## Calculated density of states near the Fermi level and net spin moment per atom of films with (100) faces

The table lists the density of states near the Fermi level and net spin moment per atom of 8 films with (100) faces, calculated with PBE in VASP 6.6.1. The crystal structures were relaxed beforehand with PBEsol.

| crystal | crystal structure | film | DOS within 0.2 eV of the Fermi level (states/eV per atom) | net moment per atom (μB) |
|---|---|---|---|---|
| CoCu2(100) | C2/m | 6.1 Å | 1.1 | 0.5 |
| Co3Pd(100) | Imm2 | 7.7 Å | 1.1 | 1.5 |
| CoNiCu(100) | C2/m | 12.2 Å | 1.1 | 0.7 |
| MnP(100) | – | 8 Å, P at the surface | 0.8 | 0.9 |
| CoNiAg4Sn2(100) | – | 9 Å, Co at the surface | 0.7 | 0.2 |
| FeCoB2(100) | Pmn2_1 | 9.0 Å | 0.6 | 0.3 |
| V5S2O8(100) | – | 11 Å, S at the surface | 0.5 | 0.3 |
| ZrCoH3(100) | Cmcm | 5.3 Å | 0.4 | 0.1 |

Crystals with a larger net spin moment per atom mostly have a higher density of states near the Fermi level as well. An exception appears with MnP(100), whose net spin moment per atom of 0.9 μB exceeds that of CoCu2(100) (0.5 μB). Its density of states near the Fermi level, 0.8 states/eV per atom, is nevertheless lower than that of CoCu2(100), 1.1 states/eV per atom. Co3Pd(100) has the largest net spin moment per atom, at 1.5 μB. ZrCoH3(100) has the smallest, at 0.1 μB.